Data set of change in volume per atom, maximum gap near the Fermi level and distance to the site's neighbours for point defects in crystals that contain cadmium

Each row of the table is one of 9 point defects in crystals that contain cadmium, and the columns give the change in volume per atom, maximum gap near the Fermi level and distance to the site's neighbours. All values come from calculations with r2SCAN, run in VASP 6.6.1.

```
crystal	crystal structure	defect	change in volume (%)	max. gap near the Fermi level (eV)	mean distance to neighbours (Å)
MgZnCdO3	P2_1/m	Ga-doped, cell of 24 atoms	-0.430	1.4	2.1391
ZnCdO2	R3m	F-doped, cell of 28 atoms	0.856	0.3	2.2589
MgCdHgS3	P3m1	Ga-doped, cell of 24 atoms	-0.835	1.2	2.3132
CdTe	zinc blende	25% Si	-6.537	1.3	2.5927
CdAs2	I4_122	6.25% Se	1.147	0.5	2.6903
Zn5CdTe6	Cm	20% Li	0.054	1.6	2.6995
BaCd2P2	P-3m1	Sn-doped, cell of 30 atoms	2.218	0.6	2.8335
Mg2Cd2Te3S	Pmm2	In-doped, cell of 32 atoms	1.079	1.4	2.9154
CdS	zinc blende	I-doped, cell of 32 atoms	3.553	1.5	3.0046
```

The distance to the site's neighbours and the change in volume per atom tend to go together in this table: a larger distance to the site's neighbours usually comes with a larger change in volume per atom. Not every pair follows the trend. CdTe with 25% Si, whose distance to the site's neighbours is larger than that of Ga-doped MgZnCdO3 (2.5927 Å versus 2.1391 Å), has a change in volume per atom of -6.537 %, which is smaller than the -0.430 % found for Ga-doped MgZnCdO3. The largest change in volume per atom in the table belongs to I-doped CdS, at 3.553 %. The smallest belongs to CdTe with 25% Si, at -6.537 %.